**Crystals of space group Cm that contain selenium and their band gap and effective electron mass**

For 8 crystals of space group Cm that contain selenium, we calculated the band gap and effective electron mass with PBEsol as implemented in VASP. With PBEsol, calculated band gaps usually fall below measured values. Calculations such as these cannot show whether every crystal in the set can be made. Some are known only on paper.

```
crystal         band gap (eV)  electron mass (mₑ)
Mn2TeSe                 0.768                1.62
Ca5MgSe6                2.936                0.29
In8SeS7                 0.739                0.23
Cd3HgPb2Te4Se2          0.733                0.23
Al3GaSe6                1.052                0.17
Mg5HgSe5S               1.528                0.16
MgCd4HgSeS5             0.933                0.11
Mg3Hg3Se4S2             0.405                0.06
```

The effective electron mass is largest for Mn2TeSe and smallest for Mg3Hg3Se4S2. The band gap does not follow the effective electron mass in any clear way here. A mean effective electron mass of 0.14 mₑ is found for the 4 crystals that contain sulfur, while the other crystals average 0.58 mₑ.